# Sheets that contain sulfur: electron affinity, minimum direct gap and ionisation energy

This table records the electron affinity, minimum direct gap and ionisation energy calculated for 17 sheets that contain sulfur. VASP 6.6.1 was used with HSE06 throughout. All crystals were taken in structures that had already been relaxed with PBE+D3(BJ).

| crystal | form | electron affinity (eV) | minimum direct gap (eV) | ionisation energy (eV) |
|---|---|---|---|---|
| SnS2 | turned 180°, S over S | 5.065 | 2.6 | 7.339 |
| HfSnS4 | single layer | 6.030 | 1.9 | 7.189 |
| ZrSnS4 | single layer | 6.053 | 1.8 | 7.173 |
| ZrS2 | single layer | 5.042 | 2.6 | 6.959 |
| Zr2PtSnS8 | single layer | 5.150 | 1.8 | 6.903 |
| ZrHfS4 | 2 layers | 5.068 | 1.8 | 6.903 |
| HfS2 | 5 layers | 4.995 | 2.7 | 6.789 |
| GaS | 2 layers | 3.648 | 3.2 | 6.499 |
| Cu2WS4 | 4 layers | 4.181 | 2.4 | 6.410 |
| InS | 4 layers | 4.433 | 2.0 | 6.376 |
| GeSeS | 2 layers | 5.790 | 1.2 | 6.316 |
| WS3 | 2 layers | 4.578 | 1.6 | 6.206 |
| Ga2SeS | 2 layers | 3.466 | 2.7 | 6.096 |
| MoS2 | turned 180°, S over Mo | 4.025 | 2.4 | 5.847 |
| Bi2Se2S | 3 layers | 5.027 | 0.8 | 5.842 |
| WS2 | turned 180°, S over W | 3.725 | 2.4 | 5.697 |
| Sb2TeSeS | single layer | 4.333 | 1.3 | 5.396 |

Where the ionisation energy was higher, the electron affinity was usually larger too. GaS and Bi2Se2S went against this. With an ionisation energy of 6.499 eV, GaS exceeded Bi2Se2S, at 5.842 eV, yet the electron affinity of GaS was 3.648 eV and thus smaller than the 5.027 eV of Bi2Se2S. The 4 crystals that contain tin had a mean ionisation energy of 7.151 eV, the others one of 6.257 eV. No crystal in the table had an ionisation energy above that of SnS2, which was 7.339 eV, or below that of Sb2TeSeS, which was 5.396 eV.